This table holds calculated net spin moment per atom and degree of spin polarisation near the Fermi level for 8 crystals that contain platinum. The calculations used PBE and were run in FLEUR. The mean atomic mass is fixed by the formula of each crystal, so it is not an output of the calculations.

\begin{tabular}{lrrrr}
\hline
crystal & structure & net moment per atom (μB) & mean atomic mass (u) & degree of spin polarisation (\%) \\
\hline
Fe2NiPtB2 & Fmm2 & 0.744 & 64.5 & 29.9 \\
Al3CoPtRh & P4mm & 0.130 & 73.0 & 24.0 \\
Ni5Pt & Pmmm & 0.604 & 81.4 & 75.0 \\
MnCoNi4Pt2 & Pmm2 & 1.121 & 92.4 & 61.2 \\
Ni3Pt & Pmmm & 0.593 & 92.8 & 73.0 \\
NiCu2Pt & P3m1 & 0.140 & 95.2 & 54.4 \\
MnFe4Pd3Pt2 & Pm & 1.751 & 98.8 & 51.6 \\
MnCoPt & P3m1 & 1.777 & 103.0 & 21.2 \\
\hline
\end{tabular}

At the top of the degree of spin polarisation near the Fermi level range is Ni5Pt with 75.0 %, and at the bottom is MnCoPt with 21.2 %. The degree of spin polarisation near the Fermi level does not follow the net spin moment per atom in any clear way here. I split the table into the 5 crystals that contain nickel and the others. The mean degree of spin polarisation near the Fermi level is 58.7 % in the first group and 32.3 % in the second.